This section reports calculated maximum zone-centre phonon frequency without LO shift, volume per atom and minimum optical phonon frequency for 10 crystals that contain silicon. All values come from LDA calculations carried out in CP2K.

| crystal | max. phonon at Γ, no LO shift (cm⁻¹) | volume per atom (Å³) | min. optical phonon at Γ (cm⁻¹) |
|---|---|---|---|
| SiGeSn2 (P-4m2) | 349.3 | 26.5 | 62 |
| Si5Pb3 (Amm2) | 443.3 | 25.1 | 18 |
| SiGe2Pb (Pmm2) | 352.9 | 24.6 | 59 |
| Si2GeSn (P-4m2) | 385.7 | 23.2 | 81 |
| SiS2 (P3_121) | 545.9 | 20.2 | 63 |
| Si3Ge (Pmc2_1) | 497.3 | 20.0 | 74 |
| CaScSiH (P-6m2) | 1196.9 | 17.9 | 120 |
| ZrTiSi2 (P2_1/m) | 427.9 | 15.6 | 161 |
| TiSi (Pnma) | 467.8 | 14.1 | 173 |
| CoSi2 (fluorite) | 347.2 | 12.2 | 342 |

Of the crystals listed, SiGeSn2 has the largest volume per atom, at 26.5 Å³, and CoSi2 the smallest volume per atom, at 12.2 Å³. The minimum optical phonon frequency and the volume per atom broadly move in opposite directions: entries whose minimum optical phonon frequency is higher mostly have a volume per atom that is smaller. SiGeSn2 and Si5Pb3 illustrate an exception: the minimum optical phonon frequency of SiGeSn2 (62 cm⁻¹) is higher than that of Si5Pb3 (18 cm⁻¹), but the volume per atom of SiGeSn2 (26.5 Å³) is larger than that of Si5Pb3 (25.1 Å³). The 4 crystals that contain germanium have a mean volume per atom of 23.6 Å³, against 17.5 Å³ for the rest. SiGeSn2 and SiS2 are practically level in minimum optical phonon frequency, with 62 cm⁻¹ and 63 cm⁻¹, yet their volume per atom differs clearly, being 26.5 Å³ for the former and 20.2 Å³ for the latter.